The net spin moments per atom of 16 crystals that contain copper were computed in Quantum ESPRESSO at the PBE level and are listed here. The geometries used here were relaxed with PBEsol in an earlier step. Unlike the other columns, the mean atomic mass follows directly from the formula.

```
crystal,structure,net moment per atom (μB),mean atomic mass (u)
La2CoCuSb4,P-4m2,0.12,110.9
InCoCuAg,P3m1,0.38,86.3
In2Co3Cu3Ag3Pd,P3m1,0.40,85.6
CoNi2Cu2Pt,P3m1,0.48,83.1
Mn2CoCuSb2,P-4m2,1.33,79.3
Mn2NiCuSb2,P-4m2,1.43,79.3
Co3Cu3Sn2,Pmm2,0.37,75.6
NiCu2Ag,R-3m,0.04,73.4
Co6Cu,Cmcm,1.44,59.6
Mn3Al5Cu3Hg,P4mm,0.56,57.6
Sr2Cu3Br2O4,I4/mmm,0.08,53.6
CuRh2O4,spinel,0.07,47.6
Zn2CuO3,I-4m2,0.00,40.4
CuAs2O4,P4_2/mbc,0.14,39.6
LiCo2CuO8,Immm,0.43,26.4
Li2FeCuO4,I-4m2,0.49,24.7
```

The net spin moment per atom ranges from 0.00 μB for Zn2CuO3 to 1.44 μB for Co6Cu. No clear link between the mean atomic mass and the net spin moment per atom appears in these data.

Some of these crystals exist only on paper, and calculations of this kind do not show which can be made.